### Computed maximum shift of a host atom, outward shift of the neighbours and defect formation energy for a set of point defects in crystals that contain indium

Listed below are the maximum shift of a host atom, outward shift of the neighbours and defect formation energy of 11 point defects in crystals that contain indium, each computed at the PET-MAD-S 1.6 level with UPET.

| crystal | crystal structure | defect | max. shift of a host atom (Å) | mean outward shift of neighbours (Å) | defect formation energy (eV) |
|---|---|---|---|---|---|
| Al2In2PN3 | Cm | Al-on-P antisite, cell of 32 atoms | 0.2 | 0.101 | 4.897 |
| Hf3InN4 | Pm-3m | In vacancy, cell of 31 atoms | 0.1 | 0.037 | -2.959 |
| In2CO | P3m1 | In vacancy (next to 3 C and 1 O), cell of 35 atoms | 0.5 | 0.191 | 5.120 |
| Ga3In3As5P | R3 | As-on-Ga antisite, cell of 24 atoms | 0.2 | 0.102 | 1.955 |
| In4Sb3As | P-43m | Sb vacancy, cell of 31 atoms | 0.7 | -0.043 | 2.444 |
| InAg5SnSb | Pmm2 | Sb-on-In antisite, cell of 32 atoms | 0.4 | 0.077 | 0.546 |
| Ga2In2As3P | Pmm2 | In-on-P antisite, cell of 32 atoms | 0.2 | 0.178 | 2.391 |
| In4AsP3 | P3m1 | P-on-As antisite, cell of 32 atoms | 0.1 | -0.051 | -0.034 |
| LaIn5Ir | P4/mmm | Ir-on-In antisite (11-fold site), cell of 28 atoms | 0.6 | -0.145 | 1.574 |
| GaIn2As2P | P3m1 | Ga-on-In antisite (next to 4 As), cell of 24 atoms | 0.2 | -0.124 | -0.181 |
| LiIn2CuTe4 | I-4 | Li-on-Cu antisite, +2% biaxial strain in the (001) plane, cell of 32 atoms | 0.1 | 0.112 | -1.708 |

A tendency was seen for the maximum shift of a host atom to be larger in crystals with a higher defect formation energy. For the Al-on-P antisite in Al2In2PN3 and the Ir-on-In antisite in LaIn5Ir, the relation was reversed: the Al-on-P antisite in Al2In2PN3 had the higher defect formation energy (4.897 eV, compared with 1.574 eV), yet its maximum shift of a host atom (0.2 Å) was smaller than that of the Ir-on-In antisite in LaIn5Ir (0.6 Å). Of the crystals in the table, the In vacancy in In2CO had the highest defect formation energy (5.120 eV) and the In vacancy in Hf3InN4 the lowest defect formation energy (-2.959 eV).